So we have 10 crystals of four elements. For each, the table shows the formation energy, volume per atom and minimum optical phonon frequency, calculated with SevenNet-l3i5. The code was SevenNet.

| crystal | formation energy (eV/atom) | volume per atom (Å³) | min. optical phonon at Γ (cm⁻¹) |
|---|---|---|---|
| HfZn2GeO6 (R3) | -2.0654 | 10.9 | 74.6 |
| PdIr3Si3Ge (Pm) | -0.5828 | 15.0 | 60.6 |
| Sc2NiGeN4 (P-6m2) | -0.5887 | 12.0 | 55.3 |
| Ga2InSbAs2 (P3m1) | -0.2247 | 27.6 | 42.6 |
| AuPdSnSb (P3m1) | -0.3104 | 22.4 | 39.1 |
| Ba2SnPbSe6 (P4/mmm) | -0.8174 | 31.4 | -66.5 |
| Hf2NbPb3O9 (P4/mmm) | -2.3417 | 14.2 | -91.2 |
| BaSrHf2S6 (P-6m2) | -1.7530 | 25.2 | -95.5 |
| TiAlBi2O6 (Fm-3m) | -1.9881 | 11.6 | -182.1 |
| Lu2TiAlO6 (Fm-3m) | -2.9673 | 10.7 | -322.7 |

For the formation energy, the two ends are Ga2InSbAs2 at -0.2247 eV/atom and Lu2TiAlO6 at -2.9673 eV/atom. Put the formation energy next to the volume per atom. Mostly, when one goes up, so does the other. The trend isn't perfect. Compare AuPdSnSb with Ba2SnPbSe6. Formation energy: -0.3104 eV/atom and -0.8174 eV/atom. Volume per atom: 22.4 Å³ and 31.4 Å³. So AuPdSnSb has the higher formation energy, but its volume per atom is smaller. Another exception is PdIr3Si3Ge and BaSrHf2S6. Of the two, PdIr3Si3Ge has the higher formation energy, -0.5828 eV/atom to -1.7530 eV/atom. Yet the volume per atom of PdIr3Si3Ge is smaller, 15.0 Å³ to 25.2 Å³. Split the table. The 4 crystals that contain oxygen have a mean formation energy of -2.3406 eV/atom. The others have -0.7128 eV/atom.

Let's read the phonon table. Any frequency below zero is an imaginary frequency. When one shows up, this form of the structure is not stable. A caveat. Not all of these crystals may be makeable. This kind of calculation does not say. Some are known only on paper.